Set: 8 crystals of space group Pnnm. Quantities: minimum direct gap, minimum optical phonon frequency, static permittivity and lattice parameter a. Source: r2SCAN+D4 calculations in the unnamed plane-wave code.

```
crystal  minimum direct gap (eV)  min. optical phonon at Γ (cm⁻¹)  static relative permittivity   a (Å)
CaF2                        7.62                            36.96                           6.3  5.1639
CaCl2                       6.07                            54.30                           6.5  6.1905
CaBr2                       5.15                            40.81                           6.8  6.5312
CaI2                        3.94                            34.97                           7.1  7.0785
GaS                         2.52                            65.96                          10.1  5.2683
GaSe                        2.08                            51.87                          11.2  5.7820
AlSe                        1.94                            56.55                           8.6  5.8358
InSe                        1.64                            36.64                          17.2  4.6890
```

In most cases, where the static permittivity is higher, the minimum direct gap is smaller. Compare GaS and AlSe. GaS has the higher static permittivity, 10.1 against 8.6. Its minimum direct gap, 2.52 eV, is still larger than the 1.94 eV of AlSe.